Data set: electron affinity, ionisation energy and minimum direct gap of films with (10-10) faces

GPAW 26.7.0 was used with PBEsol+D3(BJ) to calculate the electron affinity, ionisation energy and minimum direct gap of the 6 films with (10-10) faces tabulated below. Geometry relaxation was done separately with r2SCAN, and the resulting structures were used as they stood.

| crystal | crystal structure | film | electron affinity (eV) | ionisation energy (eV) | minimum direct gap (eV) |
|---|---|---|---|---|---|
| ZnSe(10-10) | wurtzite | 14.0 Å | 4.1 | 5.718 | 1.59 |
| HgS(10-10) | wurtzite | 14.4 Å | 5.2 | 5.570 | 0.33 |
| MgZnSe2(10-10) | R-3m | 7.7 Å | 4.6 | 5.116 | 0.51 |
| Cs3BrCl2(10-10) | P-3m1 | 8.6 Å | 1.7 | 5.111 | 3.50 |
| AlGaInAs3(10-10) | P6_3mc | 10.6 Å | 4.1 | 4.878 | 0.82 |
| AlN(10-10) | P6_3/mmc | 8.6 Å | 2.9 | 4.822 | 1.93 |

Of the crystals listed, Cs3BrCl2(10-10) has the smallest electron affinity (1.7 eV) and HgS(10-10) the largest (5.2 eV). There is a broad tendency for a larger electron affinity to go with a smaller minimum direct gap.